We collect here the lattice parameter a and formation energy of 6 crystals of space group P312 that contain tungsten. Each value was computed with PBEsol using VASP.

| crystal | a (Å) | formation energy (eV/atom) |
|---|---|---|
| Al10NiW | 4.831 | -0.0814 |
| Al10WMo | 4.878 | -0.2008 |
| TaAl10W | 4.915 | -0.1706 |
| NbAl10W | 4.918 | -0.1917 |
| SrMnWO6 | 5.069 | -2.3723 |
| BaWMoO6 | 5.341 | -2.3445 |

Of the crystals listed, Al10NiW has the highest formation energy, at -0.0814 eV/atom. The lowest formation energy belongs to SrMnWO6, at -2.3723 eV/atom. Where the lattice parameter a is larger, the formation energy is usually lower. One exception concerns TaAl10W and Al10WMo. Of the two, TaAl10W has the larger lattice parameter a, at 4.915 Å compared with 4.878 Å. Its formation energy of -0.1706 eV/atom is nevertheless higher than the -0.2008 eV/atom found for Al10WMo.